## Values of Poisson's ratio, estimated Vickers hardness and bulk modulus in a set of elemental crystals

All entries in the table come from PET-OMAD-S calculations in UPET and give the Poisson's ratio, estimated Vickers hardness and bulk modulus of 8 elemental crystals.

| crystal | structure | Poisson's ratio | estimated Vickers hardness (GPa) | bulk modulus (GPa) |
|---|---|---|---|---|
| Sn | Cmcm | 0.326 | 2 | 34.76 |
| Sn | diamond | 0.308 | 3 | 41.80 |
| Ge | P4_32_12 | 0.236 | 5 | 54.83 |
| Ge | I4/mmm | 0.287 | 4 | 57.38 |
| Ge | R-3 | 0.240 | 6 | 58.43 |
| Ge | Ia-3 | 0.286 | 5 | 60.30 |
| Si | diamond | 0.258 | 8 | 87.83 |
| C | diamond | 0.095 | 71 | 424.02 |

- The Poisson's ratio is usually lower where the estimated Vickers hardness is higher.
- Exceptions exist. One is Si, whose estimated Vickers hardness of 8 GPa is higher than the 5 GPa of Ge (P4_32_12), while its Poisson's ratio of 0.258 is higher than the 0.236 of Ge (P4_32_12).
- The Poisson's ratio is highest for Sn (Cmcm), at 0.326, and lowest for C, at 0.095.